# Computed bulk modulus and density across crystals that contain oxygen

For 12 crystals that contain oxygen, the bulk modulus and density were calculated with PW91 using SIESTA, and the results are given below.

```
crystal             bulk modulus (GPa)  density (g/cm³)
LiNbO3 (R3c)                     101.7              4.5
SnO (rock salt)                   98.4              6.6
Li4H3IO3 (P2_1/m)                 19.8              2.2
MgO (Pm-3n)                       84.6              2.2
Ba2ZrHfO6 (P4/mmm)               153.9              7.1
Sr2NbSnO6 (P4/mmm)               113.5              5.7
Ba2SnPbO6 (P4/mmm)               112.4              7.3
HfO2 (I4_1/amd)                  183.8              8.2
ZrGeO4 (Cmmm)                    195.3              5.4
TiIrO4 (Cmmm)                    244.8              7.8
RuWO4 (Cmmm)                     256.4              8.7
MgO (P6_3/mmc)                   111.8              2.9
```

The bulk modulus ranges from 19.8 GPa for Li4H3IO3 to 256.4 GPa for RuWO4. Crystals with a higher density mostly have a higher bulk modulus as well, though not without exception. Ba2SnPbO6 has a higher density than ZrGeO4 (7.3 g/cm³ against 5.4 g/cm³), yet its bulk modulus is lower: 112.4 GPa against 195.3 GPa.